## Minimum direct gaps for a set of crystals of four elements

For 8 crystals of four elements, the table gives the minimum direct gaps. The calculations used DD-RSH-CAM as implemented in VASP. Structural relaxation had been done with HSE06 before these calculations. The mean atomic mass needs no calculation. It follows from the formula.

| crystal | mean atomic mass (u) | minimum direct gap (eV) |
|---|---|---|
| GaBAsP (R3m) | 46.61 | 1.9 |
| SrNbNO2 (P4mm) | 45.31 | 4.3 |
| Zr2HfSiC4 (P3m1) | 54.63 | 1.5 |
| Li8TiSnO8 (Amm2) | 19.45 | 7.2 |
| AlGaCu2Te4 (I-4) | 91.77 | 1.9 |
| NbAlPb2O6 (Fm-3m) | 63.03 | 4.9 |
| B8SbAsP6 (Amm2) | 29.31 | 1.8 |
| Ba2ScTaO6 (Fm-3m) | 59.66 | 5.9 |

Of all entries, Li8TiSnO8 has the largest minimum direct gap (7.2 eV). Zr2HfSiC4 has the smallest (1.5 eV). Across the table, the mean atomic mass does not predict the minimum direct gap in any clear way. For the 4 crystals that contain oxygen, the mean minimum direct gap is 5.6 eV, against 1.8 eV for the rest.